## Table of distance to the site's neighbours and change in volume per atom: sulfur-doped crystals that contain nitrogen

Calculated values of distance to the site's neighbours and change in volume per atom are given below for 11 sulfur-doped crystals that contain nitrogen. All calculations used MACE-MPA-0 and were run in MACE 0.3.16.

| crystal | crystal structure | defect | mean distance to neighbours (Å) | change in volume (%) |
|---|---|---|---|---|
| GaB2N3 | Imm2 | S-doped, cell of 30 atoms | 1.914 | 5.1 |
| Si2GeN4 | P2_1/m | S-doped, cell of 28 atoms | 2.147 | 3.6 |
| Si2N2O | Cmc2_1 | S-doped, cell of 30 atoms | 2.155 | 2.9 |
| TiN | rock salt | S-doped, cell of 32 atoms | 2.298 | 3.2 |
| MgSiN2 | P3m1 | S-doped, cell of 36 atoms | 2.312 | 5.6 |
| SrAgN | P4_2/mmc | S-doped, cell of 24 atoms | 2.321 | 4.4 |
| TaNb2N3 | Cm | S-doped, cell of 36 atoms | 2.364 | 2.3 |
| ScN | rock salt | S-doped, cell of 32 atoms | 2.424 | 2.9 |
| ScGa2InN4 | Pm | S-doped, cell of 32 atoms | 2.462 | 3.3 |
| InAlN2 | R-3m | S-doped, cell of 28 atoms | 2.466 | 5.2 |
| InN | wurtzite | S-doped, cell of 36 atoms | 2.551 | 3.1 |

The distance to the site's neighbours and the change in volume per atom do not appear to be related in any consistent way here. The change in volume per atom ranges from 2.3 % for S-doped TaNb2N3 to 5.6 % for S-doped MgSiN2. S-doped ScGa2InN4 and S-doped InAlN2 have nearly the same distance to the site's neighbours (2.462 Å and 2.466 Å) but clearly different changes in volume per atom (3.3 % and 5.2 %).